Listed here are 8 films with (100) faces with their electron affinity, band gap and ionisation energy. The values come from calculations with SCAN, run in VASP. The geometries used here come from an earlier relaxation with PBE.

| crystal | crystal structure | film | electron affinity (eV) | band gap (eV) | ionisation energy (eV) |
|---|---|---|---|---|---|
| Cs2TeC2SN2(100) | – | 8 Å, Te at the surface | 1.272 | 4.1 | 5.365 |
| CsLiBr2(100) | P4/nmm | 15.7 Å | 1.351 | 4.9 | 6.263 |
| CaMgH4(100) | P2_1/m | 5.8 Å | 2.811 | 3.2 | 6.000 |
| SnPbSe2(100) | P4/nmm | 4.3 Å | 3.426 | 1.5 | 4.941 |
| In6BiSb2AsP2(100) | – | 9 Å, Bi at the surface | 4.037 | 0.3 | 4.380 |
| AlGa2Sb2As(100) | Imm2 | 4.3 Å | 4.170 | 0.9 | 5.085 |
| SiGe2Sn(100) | C2/m | 20.5 Å, H-capped | 4.237 | 0.2 | 4.426 |
| In2SeS(100) | Pmn2_1 | 8.2 Å | 4.428 | 1.5 | 5.977 |

Crystals with a higher ionisation energy tend to have a larger band gap as well. CaMgH4(100) runs against this tendency: its ionisation energy of 6.000 eV is higher than that of Cs2TeC2SN2(100) (5.365 eV), yet its band gap, 3.2 eV, is smaller than the 4.1 eV of Cs2TeC2SN2(100). The band gap ranges from 0.2 eV for SiGe2Sn(100) to 4.9 eV for CsLiBr2(100).